### Calculation results for crystals of space group Pm that contain copper, bulk modulus, transverse speed of sound and longitudinal speed of sound

The table lists the bulk modulus, transverse speed of sound and longitudinal speed of sound of 12 crystals of space group Pm that contain copper. All values were calculated with SevenNet-l3i5 in SevenNet 0.13.0.

| crystal | bulk modulus (GPa) | transverse speed of sound (km/s) | longitudinal speed of sound (km/s) |
|---|---|---|---|
| ZnGa2In2CuO8 | 144.97 | 2.7 | 5.772 |
| Co3NiCu4 | 197.66 | 2.8 | 5.661 |
| MgZnCdCuO4 | 101.78 | 2.2 | 5.134 |
| CoNiCuGe2 | 152.49 | 2.4 | 5.125 |
| Cu2Ir2W3Mo | 268.95 | 2.0 | 4.659 |
| ZnCdCu2O4 | 104.00 | 1.6 | 4.615 |
| Zr2CoCu | 114.59 | 1.5 | 4.277 |
| Ni2Cu3AgSn2 | 118.34 | 1.6 | 4.048 |
| Cu2AgGe | 99.30 | 1.4 | 3.763 |
| InCu2Ag | 99.01 | 1.4 | 3.697 |
| Cu9Ag3Sn4 | 98.46 | 1.4 | 3.661 |
| Mg3CdCu2Te6 | 31.40 | 1.6 | 3.154 |

Split the table in two. The 4 crystals that contain silver average 1.4 km/s in transverse speed of sound. The others average 2.1 km/s. The transverse speed of sound tends to follow the longitudinal speed of sound. It is mostly higher where the longitudinal speed of sound is higher. Cu2AgGe and Mg3CdCu2Te6 break the tendency. With 3.763 km/s, the longitudinal speed of sound of Cu2AgGe is higher than the 3.154 km/s of Mg3CdCu2Te6. Its transverse speed of sound, 1.4 km/s, is lower than the 1.6 km/s of Mg3CdCu2Te6.